**Calculated longitudinal speed of sound, elastic constant C12, Debye temperature and minimum optical phonon frequency for crystals of space group I4/m**

This table covers 15 crystals of space group I4/m. It gives their longitudinal speed of sound, elastic constant C12, Debye temperature and minimum optical phonon frequency, calculated with PBEsol. The program was the unnamed code.

```
crystal    longitudinal speed of sound (km/s)  C12 (GPa)  elastic Debye temperature (K)  min. optical phonon at Γ (cm⁻¹)
Ag4TeSe5                                3.873       55.7                            221                               54
Sc5GeTe4                                4.601       41.4                            297                               57
Y4HfN5                                  7.185       95.6                            605                               63
Sn4S5                                   4.078       29.3                            242                               68
Au4W                                    3.645      189.2                            186                               78
Zr5Se4                                  4.537       62.3                            292                               87
Ba2AgSbO6                               4.842       88.5                            325                               95
Y4ScAs5                                 5.291       43.3                            361                              100
Sc5As4Se                                5.852       47.9                            422                              107
Sc4AlN5                                10.017      119.7                            915                              111
Ru4W                                    6.333      218.3                            483                              134
Ta4NbC4                                 6.339      167.0                            538                              147
HfTi4N4                                 7.793      123.2                            671                              151
CrNi4                                   6.688      166.8                            547                              213
Mg4VO5                                  8.990       89.2                            846                              251
```

Rank the crystals by Debye temperature. The ranking by longitudinal speed of sound is exactly the same. Of all entries, Sc4AlN5 has the highest Debye temperature: 915 K. At the other end is Au4W, with 186 K. Split the table. The 3 crystals that contain nitrogen average 730 K in Debye temperature. The others average 397 K.